Point defects in crystals that contain iron: change in volume per atom and distance to the site's neighbours from calculation

We calculated the change in volume per atom and distance to the site's neighbours of 13 point defects in crystals that contain iron using PET-OMat-S as implemented in UPET 0.3.1. The table below collects the values.

\begin{tabular}{lrrrr}
\hline
crystal & crystal structure & defect & change in volume (\%) & mean distance to neighbours (Å) \\
\hline
Ba2NbFeO6 & P4/mmm & 16.7\% F & 5.1 & 2.22 \\
Fe2CoNi3B6 & Amm2 & Pd-doped, cell of 24 atoms & 2.8 & 2.23 \\
LuFe2 & cubic Laves & Zn-doped, cell of 24 atoms & 1.4 & 2.59 \\
Fe3CoB2 & Fmm2 & 16.7\% Mn, +1.6\% biaxial strain in the (010) plane & 0.5 & 2.48 \\
MnFe5 & P-3m1 & 3.33\% Cr & 0.3 & 2.45 \\
FeReAs & P-62m & 16.7\% Ni & 0.2 & 2.66 \\
Fe4CoNiPt2 & Cm & 25\% Ag & 0.8 & 2.69 \\
FeCo4Ni4 & I4/mmm & Pd-doped, cell of 27 atoms & 1.9 & 2.54 \\
NaFeO2 & R-3m & As-doped, cell of 28 atoms & 6.4 & 2.43 \\
KFeSe2 & C2/c & Mn-doped, cell of 32 atoms & 0.2 & 2.32 \\
FeB4 & Pnnm & 12.5\% C & -1.0 & 1.92 \\
Fe3Sn & Fm-3m & Pb-doped, cell of 32 atoms & 0.9 & 2.65 \\
InFe3C & Pm-3m & 12.5\% Al & -1.3 & 2.64 \\
\hline
\end{tabular}

- The largest distance to the site's neighbours belonged to Fe4CoNiPt2 with 25% Ag (2.69 Å), the smallest to FeB4 with 12.5% C (1.92 Å).
- Knowing the change in volume per atom of a crystal here said little about its distance to the site's neighbours.
- The 3 crystals that contain boron had a mean distance to the site's neighbours of 2.21 Å, the rest one of 2.52 Å.